Change in volume per atom and substitution energy of nitrogen-doped crystals

Using SevenNet 0.13.0 with SevenNet-0, we calculated the change in volume per atom and substitution energy of 10 nitrogen-doped crystals. The table summarises these values.

| crystal | crystal structure | defect | change in volume (%) | substitution energy (eV) |
|---|---|---|---|---|
| TiSiC2 | P3m1 | N-doped, cell of 48 atoms | -0.472 | -3.34 |
| TiC | rock salt | N-doped, cell of 54 atoms | -0.264 | -2.02 |
| OsO3 | ReO3 type | N-doped, cell of 32 atoms | 0.246 | 2.92 |
| HgS | zinc blende | N-doped, cell of 32 atoms | -2.879 | 3.24 |
| InGaZnO4 | R3m | N-doped, cell of 28 atoms | 0.405 | 4.29 |
| Zn2Al3InO8 | Cm | N-doped, cell of 28 atoms | 0.359 | 4.49 |
| HfTiO4 | I-4m2 | N-doped, cell of 30 atoms | 0.404 | 4.70 |
| ZrHfGe2O8 | I-4 | N-doped, cell of 24 atoms | 0.791 | 4.96 |
| In2SiGeO7 | Cm | N-doped, cell of 33 atoms | 0.510 | 5.00 |
| ThO2 | fluorite | N-doped, cell of 24 atoms | 0.296 | 5.22 |

For the substitution energy, the two extremes are N-doped ThO2, at 5.22 eV, and N-doped TiSiC2, at -3.34 eV. There is a general tendency for the substitution energy to be higher in crystals whose change in volume per atom is larger. An exception appears with N-doped InGaZnO4 and N-doped ThO2. The substitution energy of N-doped InGaZnO4 is lower (4.29 eV, against 5.22 eV for N-doped ThO2), even though N-doped InGaZnO4 has the larger change in volume per atom (0.405 %, against 0.296 %). A similar case involves N-doped TiC and N-doped HgS. Comparing the two, N-doped TiC has the larger change in volume per atom at -0.264 %, whereas N-doped HgS has -2.879 %. Even so, the substitution energy of N-doped TiC is lower than that of N-doped HgS, -2.02 eV against 3.24 eV. If we separate out the 7 crystals that contain oxygen, their substitution energy averages 4.51 eV. For the rest, the average is -0.71 eV. The defects are neutral, and their energies refer to atoms exchanged with the pure elements.